Calculated band gaps for crystals that contain oxygen

We calculated band gaps for 18 crystals that contain oxygen with PBE+rVV10L, running VASP 6.6.1. The values follow. Before these calculations, all structures had been relaxed with PBEsol. The mean atomic mass column follows directly from each formula.

```
crystal	band gap (eV)	mean atomic mass (u)
SiO2 (P3_221)	5.7	20.0
TaAlO4 (P2/c)	3.7	45.3
LaNbO4 (Pmn2_1)	2.9	49.3
TiSiN2O (Cc)	2.5	24.0
Ca2ScNbO6 (Pmm2)	2.4	31.4
ZrSnPb2O6 (Amm2)	2.4	72.0
Ta3NbO10 (Pm)	2.0	56.8
Ce3ZrO8 (C2/c)	1.9	53.3
BaTi2PbO6 (Fm-3m)	1.9	53.6
CdSnO3 (Pnma)	1.0	55.8
V2CuO6 (P-1)	0.6	29.0
Cu2O (Pn-3m)	0.5	47.7
CdSnO3 (C2/m)	0.5	55.8
SrRuO3 (I4/mcm)	0.0	47.3
BaCoO3 (P6_3/mmc)	0.0	48.9
VWO5 (Amm2)	0.0	45.0
TiVO4 (Cmmm)	0.0	27.1
BaRuO3 (cubic perovskite)	0.0	57.3
```

Averaged over the 3 crystals that contain vanadium, the band gap is 0.2 eV, against 1.8 eV for the rest. The table shows no clear tendency connecting band gap with mean atomic mass.